Below are 12 crystals of space group Imm2. Their band gaps were calculated with PBE. The program was FLEUR. The column with the mean atomic mass needs no calculation. The formula determines it.

| crystal | band gap (eV) | mean atomic mass (u) |
|---|---|---|
| GaIn2Sb2P | 0.00 | 95.64 |
| GaB2As3 | 0.54 | 52.68 |
| AlGa2Sb3 | 0.21 | 88.62 |
| TiSiGe | 0.00 | 49.53 |
| Al3As2P | 1.48 | 43.63 |
| AlGa2As3 | 0.69 | 65.20 |
| Ta2CN | 0.00 | 96.98 |
| AlGa2In2Sb5 | 0.00 | 100.49 |
| GaIn2P3 | 0.66 | 65.38 |
| Al2GaAsP2 | 1.49 | 43.43 |
| ZnHg2Te3 | 0.00 | 141.56 |
| AlGa2P3 | 1.68 | 43.23 |

The band gap falls steadily in the series AlGa2P3 1.68 eV, AlGa2As3 0.69 eV, AlGa2Sb3 0.21 eV. Here one element is replaced by heavier members of its group. Compare the mean atomic mass with the band gap. Where the mean atomic mass is higher, the band gap tends to be smaller.

An exception is AlGa2Sb3. Its mean atomic mass of 88.62 u is higher than the 49.53 u of TiSiGe. Its band gap of 0.21 eV is larger than the 0.00 eV of TiSiGe. Take the 5 crystals that contain phosphorus. Their band gaps average 1.06 eV. The remaining crystals average 0.21 eV. With PBE, calculated band gaps usually come out below the measured values.